Minimum direct gap and volume per atom of crystals of two elements

We report minimum direct gap and volume per atom of 14 crystals of two elements, all computed with r2SCAN using GPAW.

\begin{tabular}{lrr}
\hline
crystal & minimum direct gap (eV) & volume per atom (Å³) \\
\hline
Si11Ge (P3m1) & 1.2 & 20.4 \\
Si5Ge (Imm2) & 1.3 & 20.6 \\
SiO2 (fluorite) & 2.6 & 7.8 \\
SiGe2 (I4\_1/amd) & 0.7 & 21.9 \\
YF3 (P-3m1) & 8.5 & 14.6 \\
TlCl (zinc blende) & 3.6 & 44.9 \\
B6P (R-3m) & 2.7 & 8.7 \\
CaS (rock salt) & 3.7 & 23.2 \\
RbH (rock salt) & 3.3 & 27.0 \\
MgS (zinc blende) & 4.1 & 22.7 \\
LiC (Immm) & 4.0 & 11.8 \\
CaTe (P6\_3/mmc) & 2.9 & 40.0 \\
Na2Se (antifluorite) & 2.6 & 26.1 \\
MgS (wurtzite) & 4.1 & 22.7 \\
\hline
\end{tabular}

The volume per atom is largest for TlCl, at 44.9 Å³, and smallest for SiO2, at 7.8 Å³. Sorting by volume per atom reveals no consistent pattern in the minimum direct gap.